## Density, formation energy and mean nearest-neighbour distance of crystals that contain rhodium

For 21 crystals that contain rhodium, r2SCAN calculations in VASP yield the density, formation energy and mean nearest-neighbour distance shown in the table. The mean atomic mass column reflects the formula of each crystal, not a computed value.

| crystal | density (g/cm³) | formation energy (eV/atom) | mean nearest-neighbour distance (Å) | mean atomic mass (u) |
|---|---|---|---|---|
| RhPb2 (I4/mcm) | 12.87 | -0.1135 | 2.9120 | 172 |
| TaRh (P4/mmm) | 15.04 | -0.4944 | 2.7861 | 142 |
| La2In8Rh (P4/mmm) | 7.76 | -0.5851 | 3.0810 | 118 |
| Rh7W (Fm-3m) | 13.44 | -0.1065 | 2.7030 | 113 |
| Rh3IrSb4Se4 (R3) | 8.98 | -0.6226 | 2.5767 | 109 |
| PdRh5 (P-3m1) | 12.31 | 0.0263 | 2.6780 | 103 |
| VRh12Sb3 (Im-3m) | 11.62 | -0.3106 | 2.7039 | 103 |
| RhRu3 (Pmm2) | 12.41 | 0.0055 | 2.6471 | 102 |
| LaYRh2As2 (Imm2) | 7.70 | -1.2542 | 2.6517 | 97 |
| GaRh (CsCl type) | 10.57 | -0.7255 | 2.6023 | 86 |
| Ga3Rh (Cu3Au type) | 8.80 | -0.1386 | 2.7508 | 78 |
| CoNi2RhRu (Cm) | 10.41 | 0.0939 | 2.5336 | 76 |
| Al6CoPtRh4 (P4/mmm) | 8.72 | -1.0340 | 2.5585 | 69 |
| Al7Rh3WMo (P312) | 7.36 | -0.3948 | 2.6248 | 65 |
| Al2RhRu (Heusler) | 8.13 | -1.0051 | 2.5773 | 64 |
| Al4NiRhMo2 (R-3m) | 6.92 | -0.3263 | 2.5549 | 58 |
| Al3NiRh2 (P-3m1) | 7.45 | -0.9634 | 2.5307 | 58 |
| Al3Cu2Rh (Fmm2) | 6.28 | -0.3256 | 2.4205 | 52 |
| Al3Rh (R-3m) | 5.08 | -0.4331 | 2.6034 | 46 |
| Li8Al3GaRh4 (P-43m) | 4.87 | -0.5115 | 2.5501 | 39 |
| LiRhO2 (R-3m) | 6.24 | -1.4742 | 2.0906 | 35 |

Crystals with a larger mean nearest-neighbour distance mostly have a higher mean atomic mass as well. Al3Rh and CoNi2RhRu go the other way. Al3Rh has the larger mean nearest-neighbour distance, 2.6034 Å against 2.5336 Å, and still its mean atomic mass is lower, 46 u against 76 u. Rh3IrSb4Se4 and Ga3Rh form another counterexample. Ga3Rh carries the larger mean nearest-neighbour distance of the two, 2.7508 Å to 2.5767 Å, yet Ga3Rh ends up with a lower mean atomic mass, 78 u versus 109 u. With a mean nearest-neighbour distance of 2.5767 Å for Rh3IrSb4Se4 and 2.6034 Å for Al3Rh, the two match closely, yet their mean atomic masses differ clearly: 109 u against 46 u. La2In8Rh tops the table in mean nearest-neighbour distance with 3.0810 Å. LiRhO2 sits at the bottom with 2.0906 Å.